The table below lists the change in volume per atom and distance to the site's neighbours of 10 point defects in crystals that contain fluorine, all calculated with MACE-MPA-0+D3(BJ) in MACE 0.3.16.

```
crystal    crystal structure                                            defect  change in volume (%)  mean distance to neighbours (Å)
KBiF6               P4_2/mcm                        Sb-doped, cell of 32 atoms                -0.994                             1.92
K2TiF6                 P-3m1                        Ca-doped, cell of 27 atoms                -0.515                             2.89
Li4AgF5                 R-3m                        Cd-doped, cell of 40 atoms                 0.286                             2.44
Li2TiF6             P4_2/mnm                        Fe-doped, cell of 36 atoms                 0.620                             1.93
HfZnF6                 Fm-3m                        Cr-doped, cell of 32 atoms                 0.636                             2.04
LiF                   I4/mmm  6.25% O, −1.6% biaxial strain in the (001) plane                 0.764                             2.02
MgF2                  rutile  12.5% O, −2.4% biaxial strain in the (001) plane                 0.996                             2.02
KMgF3       cubic perovskite                                            25% Cu                 1.117                             2.03
KBe2BO3F2                R32                        Ge-doped, cell of 36 atoms                 4.263                             1.81
RbAlF4                P4/mbm                        Cd-doped, cell of 24 atoms                12.490                             2.20
```

Within this table, knowing the change in volume per atom of a crystal does not help to predict its distance to the site's neighbours in any clear way.